### Calculated distance to the site's neighbours and maximum atomic spin moment of point defects in crystals that contain nickel

Below are 10 point defects in crystals that contain nickel. For each one the distance to the site's neighbours and maximum atomic spin moment were calculated with PBEsol, using VASP 6.6.1.

| crystal | crystal structure | defect | mean distance to neighbours (Å) | max. spin moment of an atom (μB) |
|---|---|---|---|---|
| MnNi | CsCl type | 12.5% Pt | 2.56 | 3.482 |
| MnFeNi6 | Fm-3m | Ti-doped, cell of 32 atoms | 2.49 | 3.150 |
| FeNi6Pt | P4/mmm | 16.7% Au | 2.65 | 2.833 |
| FeNi | P4/mmm | 12.5% Pt, +0.75% biaxial strain in the (001) plane | 2.55 | 2.597 |
| LaFeNi4 | P-6m2 | 4.17% Co | 2.42 | 2.535 |
| CoNi3PdPt3 | P-4m2 | 8.33% Cu | 2.66 | 1.903 |
| Ni2SiO4 | spinel | Sn-doped, cell of 28 atoms | 1.98 | 1.547 |
| NiSb | NiAs type | 6.25% Fe | 2.56 | 0.766 |
| Al2CoNi | P2/m | Zn-doped, cell of 32 atoms | 2.62 | 0.484 |
| AlNi6Cu | P4/mmm | Pd-doped, cell of 32 atoms | 2.51 | 0.390 |

The maximum atomic spin moment and the distance to the site's neighbours show no clear relation in this table. The distance to the site's neighbours ranges from 1.98 Å for Sn-doped Ni2SiO4 to 2.66 Å for CoNi3PdPt3 with 8.33% Cu.